Calculated formation energy and density for crystals that contain sulfur

Here are 16 crystals that contain sulfur, and for each one we've got the formation energy and density, computed with r2SCAN using VASP.

```
crystal	structure	formation energy (eV/atom)	density (g/cm³)
Be4CdS5	R3m	-1.04	3.13
Mg3Zn3Se4S2	Pmn2_1	-1.19	3.87
Mg3HgSe2S2	Pmm2	-1.21	4.09
AlCuSeS	P-4	-0.86	4.20
Zn3SeS2	Imm2	-0.93	4.57
Zn5Se2S3	R3m	-0.92	4.64
ZnSn4S5	I4/mmm	-0.46	4.69
Zn2CdSeS2	I-4m2	-0.86	4.76
MgCdHgS3	P3m1	-0.87	4.86
Zn6TeSe3S2	Pm	-0.81	5.04
Zn2CdSe2S	Imm2	-0.84	5.09
Sn2TeS	P4/mmm	-0.24	5.73
PbSbS2	P6_3/mmc	-0.11	5.96
MgPbSeS	P-6m2	-1.02	6.05
GeBi2Te2S2	Imm2	-0.15	6.29
Au3PS3	R3c	-0.12	7.86
```

The range of density runs from 3.13 g/cm³ for Be4CdS5 up to 7.86 g/cm³ for Au3PS3. Roughly speaking, crystals with a higher density tend to have a higher formation energy too. One exception is MgPbSeS against ZnSn4S5: MgPbSeS has the higher density (6.05 g/cm³ versus 4.69 g/cm³), but its formation energy is lower, -1.02 eV/atom versus -0.46 eV/atom. Zn5Se2S3 and ZnSn4S5 have nearly the same density, 4.64 g/cm³ and 4.69 g/cm³, but their formation energy differs clearly: -0.92 eV/atom against -0.46 eV/atom.